Calculated mean nearest-neighbour distance and net spin moment per atom of crystals of four elements

The table lists 11 crystals of four elements with their mean nearest-neighbour distance and net spin moment per atom. All values were calculated with PBE in the unnamed plane-wave code.

\begin{tabular}{lrrr}
\hline
crystal & structure & mean nearest-neighbour distance (Å) & net moment per atom (μB) \\
\hline
FeH4Cl2O2 & C2/m & 1.3719 & 0.444 \\
MnH4Cl2O2 & C2/m & 1.3880 & 0.556 \\
Li4MnCo3O8 & R-3m & 1.9862 & 0.125 \\
Zn4CdCuO6 & Cm & 2.0034 & 0.083 \\
VMnB2Se6 & R-3 & 2.0853 & 0.600 \\
ZrTiCrN3 & P3m1 & 2.1410 & 0.000 \\
K4PtMoF12 & R-3m & 2.1998 & 0.111 \\
FeMoBiP & Pm & 2.4409 & 0.303 \\
MnFeCo2Ni4 & Pmm2 & 2.4854 & 1.419 \\
Mn2Rh2Bi3Sb & Pm & 2.7279 & 0.000 \\
LaGd3Pt4Bi4 & P-43m & 2.9449 & 1.749 \\
\hline
\end{tabular}

In this table, the net spin moment per atom and the mean nearest-neighbour distance show no clear relation. The mean nearest-neighbour distance ranges from 1.3719 Å for FeH4Cl2O2 to 2.9449 Å for LaGd3Pt4Bi4.